The table below gives the formation energy, shear modulus and elastic constant C12 of 10 crystals of space group R3c, calculated with PET-OMAD-S in UPET 0.3.1.

```
crystal	formation energy (eV/atom)	shear modulus (GPa)	C12 (GPa)
K3SbS3	-0.98	10.4	15.8
Na3SbS3	-0.88	16.0	20.6
LiSbS3	-0.39	25.1	24.8
In3SbS3	-0.37	20.2	25.0
AlGaSe3	-0.60	29.5	59.1
InBiS3	-0.46	16.9	59.9
GaInS3	-0.55	25.8	68.7
AlGaS3	-0.83	41.4	73.1
Zr3CN	-1.20	98.9	92.7
Zr3PC	-0.90	68.8	123.6
```

On balance, a higher shear modulus goes with a higher elastic constant C12 in this set. LiSbS3 and InBiS3 illustrate an exception: the shear modulus of LiSbS3 (25.1 GPa) is higher than that of InBiS3 (16.9 GPa), but the elastic constant C12 of LiSbS3 (24.8 GPa) is lower than that of InBiS3 (59.9 GPa). The 7 crystals that contain sulfur have a mean shear modulus of 22.3 GPa, against 65.7 GPa for the rest.